Calculated Poisson's ratio, elastic constant C33 and extinction coefficient at 193 nm of crystals that contain silver

Given below are Poisson's ratio, elastic constant C33 and extinction coefficient at 193 nm of 9 crystals that contain silver, as calculated with PBEsol using VASP 6.6.1.

| crystal | Poisson's ratio | C33 (GPa) | extinction coefficient at 193 nm |
|---|---|---|---|
| AgGaS2 (I-42d) | 0.3629 | 85 | 1.89 |
| AgPt (P4/mmm) | 0.3805 | 230 | 1.43 |
| ScAgO2 (R-3m) | 0.3685 | 356 | 1.17 |
| CaAg2S2 (P-3m1) | 0.3132 | 104 | 1.73 |
| NiAg (P4/mmm) | 0.3490 | 185 | 1.44 |
| AlAgSe2 (I-42d) | 0.3660 | 73 | 2.06 |
| AlAgO2 (R-3m) | 0.3309 | 499 | 0.86 |
| InAgSe2 (I-42d) | 0.3784 | 65 | 1.94 |
| AlGaAg2Se4 (I-4) | 0.3641 | 72 | 2.04 |

AlAgSe2 has the highest extinction coefficient at 193 nm in the table, at 2.06. AlAgO2 has the lowest, at 0.86. A tendency is seen: as the extinction coefficient at 193 nm rises, the elastic constant C33 mostly falls. The trend is not followed by AlAgSe2 and InAgSe2. The extinction coefficient at 193 nm of AlAgSe2 is higher (2.06, against 1.94 for InAgSe2), while the elastic constant C33 of AlAgSe2, at 73 GPa, is higher than the 65 GPa of InAgSe2. A mean extinction coefficient at 193 nm of 2.01 is found for the 3 crystals that contain selenium, against 1.42 for the rest.